Volume per atom and density calculated for crystals of space group Im-3m

We consider 7 crystals of space group Im-3m. Their volume per atom and density were calculated at the PBEsol level with VASP and are listed in the table.

| crystal | volume per atom (Å³) | density (g/cm³) |
|---|---|---|
| Ti3AlRh4 | 14.154 | 8.538 |
| Al7Pd3 | 16.485 | 5.119 |
| Ga7Pd3 | 16.661 | 8.046 |
| Zn7Pt3 | 16.677 | 10.384 |
| Nb3Au5 | 17.429 | 15.048 |
| SeS3 | 17.786 | 4.088 |
| In7Pd3 | 21.001 | 8.879 |

The density does not follow the volume per atom in any evident way here. For a crystal, the density equals the mean atomic mass over the volume per atom. Taking the mass in u and the volume in Å³, the density in g/cm³ is 1.6605 times this ratio. With almost equal volumes per atom (16.485 Å³ for Al7Pd3, 16.677 Å³ for Zn7Pt3), the two crystals still differ distinctly in density: 5.119 g/cm³ against 10.384 g/cm³.